Calculated band gap and effective electron mass of crystals that contain silicon

For 13 crystals that contain silicon, the band gap and effective electron mass were calculated with PBEsol+D3(BJ) in GPAW 26.7.0, and the results are collected in the table. The crystal structures had been relaxed with PBEsol before these calculations. The mean atomic mass in the table is not a result of the calculations but follows directly from the chemical formula.

| crystal | structure | band gap (eV) | electron mass (mₑ) | mean atomic mass (u) |
|---|---|---|---|---|
| SiO2 | Imma | 6.5 | 0.917 | 20 |
| SiO2 | P3_221 | 5.8 | 0.829 | 20 |
| Si2CO6 | C2 | 6.2 | 0.530 | 18 |
| Si2GeO6 | C2 | 4.7 | 0.521 | 25 |
| ZnSiN2 | R-3m | 2.2 | 0.428 | 30 |
| Si3SnO8 | P2/m | 3.0 | 0.413 | 28 |
| Si3Ge3N8 | R3 | 3.1 | 0.365 | 30 |
| SiC | zinc blende | 1.3 | 0.282 | 20 |
| SiGeSn2Se4S4 | C2 | 1.6 | 0.277 | 65 |
| SiGe4SnN8 | Pm | 1.9 | 0.258 | 39 |
| SiGeSn2O8 | Cmm2 | 1.4 | 0.231 | 39 |
| ZnSiN2 | P3m1 | 0.7 | 0.226 | 30 |
| CdSiAs2 | I-42d | 0.6 | 0.050 | 73 |

Crystals with a larger band gap tend to have a larger effective electron mass as well. The trend does not hold everywhere. Compared with ZnSiN2 (R-3m), Si3Ge3N8 has a larger band gap (3.1 eV against 2.2 eV), but its effective electron mass is smaller (0.365 mₑ against 0.428 mₑ).

SiGe4SnN8 and SiC also go against the trend. SiGe4SnN8 has the larger band gap of the two, 1.9 eV against 1.3 eV, and still its effective electron mass is smaller, with 0.258 mₑ for SiGe4SnN8 and 0.282 mₑ for SiC. Grouping the table shows a mean band gap of 4.6 eV among the 6 crystals that contain oxygen and of 1.6 eV among the remainder. Of the crystals in the table, SiO2 (Imma) has the largest band gap at 6.5 eV, and CdSiAs2 has the smallest, at 0.6 eV.